**Results on Debye temperature, maximum zone-centre phonon frequency without LO shift and elastic constant C12 for crystals of space group R-3m that contain sulfur**

The following table gives calculated values for 12 crystals of space group R-3m that contain sulfur. The Debye temperature, maximum zone-centre phonon frequency without LO shift and elastic constant C12 were computed with PET-OMAD-S, and all runs were performed with UPET.

```
crystal  elastic Debye temperature (K)  max. phonon at Γ, no LO shift (cm⁻¹)  C12 (GPa)
AgBiS2                             198                                 252.0         55
CdPb3S4                            206                                 234.9         45
CsLaS2                             209                                 220.7         25
RbBiS2                             228                                 247.0         19
KLuS2                              231                                 244.9         35
TaBiS2                             235                                 323.3         77
KBiS2                              247                                 246.4         21
NaInS2                             324                                 278.5         35
Ta2CS                              328                                 693.5        105
KYS2                               340                                 265.8         23
Ti3SiS8                            391                                 399.5         27
SrCa4S5                            418                                 334.1         31
```

The values of Debye temperature are bounded by those of SrCa4S5 and AgBiS2, at 418 K and 198 K respectively. Crystals with a higher maximum zone-centre phonon frequency without LO shift tend to have a higher Debye temperature as well, although the relation is not strict. The comparison of AgBiS2 with KLuS2 runs against this tendency. Although the maximum zone-centre phonon frequency without LO shift of AgBiS2 is higher, at 252.0 cm⁻¹ compared with 244.9 cm⁻¹, its Debye temperature of 198 K is lower than the 231 K of KLuS2. Averaged over the 4 crystals that contain bismuth, the Debye temperature is 227 K. For the remaining crystals the mean is 306 K.